The table lists the Young's modulus, formation energy, volume per atom and bulk modulus of 15 crystals of space group Cmmm, calculated with MACE-MPA-0 in MACE.

```
crystal     Young's modulus (GPa)  formation energy (eV/atom)  volume per atom (Å³)  bulk modulus (GPa)
La2LuTaO7                     179                       -3.47                14.725              135.76
Mg3HgO4                       135                       -2.08                11.002              134.15
Sc5InN6                       344                       -1.58                11.700              187.18
NbRu3O8                       163                       -1.54                11.250              220.46
RhIr3O8                       209                       -0.95                11.061              240.31
BaNi2AsP                       76                       -0.73                19.448               64.40
Ta3NbC4                       525                       -0.62                11.251              373.08
BiSbS2O2                       80                       -0.59                19.674               71.40
Co2IrRuSi8                     96                       -0.43                14.083              168.99
NbAl8CuRh2                    134                       -0.33                17.707              113.46
FeIr2Sn3                      169                       -0.13                19.350              137.07
MnGe3Te4                       73                       -0.11                26.551               50.78
TaAlCu                        150                       -0.10                14.958              147.31
MnCo2Ni5                      252                       -0.01                11.178              189.21
AlW7                          313                        0.00                15.816              315.87
```

A higher bulk modulus mostly goes with a higher Young's modulus. One departure from this is found for RhIr3O8 compared with Sc5InN6. The bulk modulus is higher for RhIr3O8 (240.31 GPa against 187.18 GPa), but the Young's modulus is lower (209 GPa against 344 GPa). The 3 crystals that contain tantalum have a mean Young's modulus of 285 GPa, the others one of 170 GPa. At the ends of the range of the Young's modulus stand Ta3NbC4 (525 GPa) and MnGe3Te4 (73 GPa).